We calculated the density and volume per atom of 9 crystals of space group I4/m. The method was PET-OMAD-S. The calculations ran in UPET. Unlike the other values, the mean atomic mass is fixed by the formula.

```
crystal,mean atomic mass (u),density (g/cm³),volume per atom (Å³)
Al4Pt,60.60,6.652,15.1
In2Te5,123.95,6.206,33.2
TiAu4,167.15,16.863,16.5
Ti5Se4,61.69,5.828,17.6
Li4SnO4,23.39,3.491,11.1
La2ReO5,68.00,7.443,15.2
Sn4O5,61.65,6.447,15.9
Mo5As4,86.60,8.694,16.5
Li4NbO4,20.52,3.225,10.6
```

As a rule, a larger volume per atom goes with a higher mean atomic mass in this table. An exception is Ti5Se4. Its volume per atom of 17.6 Å³ is larger than the 16.5 Å³ of TiAu4. Its mean atomic mass of 61.69 u is lower than the 167.15 u of TiAu4. The largest volume per atom in the table belongs to In2Te5, at 33.2 Å³. The smallest belongs to Li4NbO4, at 10.6 Å³.